**Density and mean nearest-neighbour distance for a set of crystals of four elements**

The density and mean nearest-neighbour distance of 10 crystals of four elements are given in the table below. None of these values is measured: each was calculated with PBEsol in VASP 6.6.1.

<table>
<tr><th>crystal</th><th>structure</th><th>density (g/cm³)</th><th>mean nearest-neighbour distance (Å)</th></tr>
<tr><td>NiPd2RuGe2</td><td>P-4m2</td><td>10.120</td><td>2.43</td></tr>
<tr><td>Fe2NiMo2Si4</td><td>P3m1</td><td>6.444</td><td>2.33</td></tr>
<tr><td>Ti2Ni2SiGe</td><td>P-4m2</td><td>6.084</td><td>2.40</td></tr>
<tr><td>Cu2HgGeS4</td><td>I-4</td><td>5.602</td><td>2.30</td></tr>
<tr><td>GaB6Sb2As5</td><td>R3m</td><td>5.568</td><td>2.11</td></tr>
<tr><td>NaNbAg2Te4</td><td>I-42m</td><td>5.292</td><td>2.70</td></tr>
<tr><td>Ga2TeSeS</td><td>Cc</td><td>4.725</td><td>2.38</td></tr>
<tr><td>Mg3Cu5SeS7</td><td>P3m1</td><td>3.754</td><td>2.28</td></tr>
<tr><td>Al7GaAs6P2</td><td>Imm2</td><td>3.592</td><td>2.42</td></tr>
<tr><td>Na2AlTlCl6</td><td>P4/mmm</td><td>2.718</td><td>2.65</td></tr>
</table>

For these crystals, the density and the mean nearest-neighbour distance seem to vary independently of each other. Looking at the mean nearest-neighbour distance, the two ends of the range are NaNbAg2Te4 at 2.70 Å and GaB6Sb2As5 at 2.11 Å.